Below are the mean nearest-neighbour distance, formation energy and density of 20 crystals that contain hafnium, obtained from PBEsol calculations in VASP 6.6.1.

```
crystal	structure	mean nearest-neighbour distance (Å)	formation energy (eV/atom)	density (g/cm³)
HfSi	CsCl type	2.815	-0.33	9.99
HfPt2	I4/mmm	2.770	-1.04	18.76
HfMn6Sn6	P6/mmm	2.699	-0.12	9.40
HfRhSb	half-Heusler	2.694	-0.97	11.12
Hf7NbSi8	Pmmm	2.685	-0.52	9.67
Hf3S4	C2/m	2.527	-1.57	8.32
Hf6Al2CN	C2/m	2.361	-0.85	11.49
ZrHfC2	P4/mmm	2.319	-0.98	9.78
Hf4CN3	Pm-3m	2.259	-1.79	13.82
Ba3ZrHf2O9	P4/mmm	2.247	-3.46	7.73
Zr2HfO	C2/c	2.235	-1.48	9.11
ZrHfN	Pmn2_1	2.226	-1.41	10.22
ZrHfPb2O6	I4/m	2.184	-2.61	9.39
HfNb5C3N3	Cm	2.175	-1.04	9.10
HfTiMoN3	P3m1	2.151	-1.40	9.91
HfNb2VN4	Pmm2	2.141	-1.42	9.64
Zr2HfGeO8	R-3m	2.120	-2.93	7.51
Hf2VO6	P-3m1	2.088	-3.10	9.37
ZrHfNb2O8	I-42m	2.048	-3.01	7.61
HfGa2MoO8	Cm	1.870	-2.33	5.95
```

Ordered by mean nearest-neighbour distance, the crystals fall roughly into the same order of formation energy. Compared with HfNb2VN4, Ba3ZrHf2O9 has a larger mean nearest-neighbour distance (2.247 Å against 2.141 Å) but a lower formation energy (−3.46 eV/atom against −1.42 eV/atom), contrary to the trend. The mean nearest-neighbour distance is 2.151 Å for HfTiMoN3 and 2.120 Å for Zr2HfGeO8, nearly equal, whereas the formation energy is clearly different at −1.40 eV/atom and −2.93 eV/atom respectively. Calculations of this kind do not show whether all of these crystals can be made, and some of them exist only on paper.